### Distance to the site's neighbours and change in volume per atom of point defects in crystals that contain aluminium

This table collects calculated values for 7 point defects in crystals that contain aluminium. The properties shown are distance to the site's neighbours and change in volume per atom, and every value comes from GFN1-xTB calculations in tblite 0.8.0.

```
crystal	crystal structure	defect	mean distance to neighbours (Å)	change in volume (%)
Al4As3P	P-43m	8.33% Sn	2.5307	2.0
GaAlP2	P-4m2	In-doped, cell of 32 atoms	2.6214	1.0
AlGa4As5	R3m	Zn-doped, cell of 30 atoms	2.5554	0.2
Al4Ga3As7	R3m	Mg-doped, cell of 42 atoms	2.5040	-0.2
AlInP2	R3m	14.3% Sn	2.5889	-0.1
GaAl3As4	Pm	16.7% Ge	2.6089	0.3
AlP	wurtzite	5.56% S	2.4480	1.3
```

In this table, the change in volume per atom and the distance to the site's neighbours do not seem to be related in any clear way. Of all the crystals in the table, In-doped GaAlP2 has the largest distance to the site's neighbours, at 2.6214 Å, and AlP with 5.56% S has the smallest distance to the site's neighbours, at 2.4480 Å.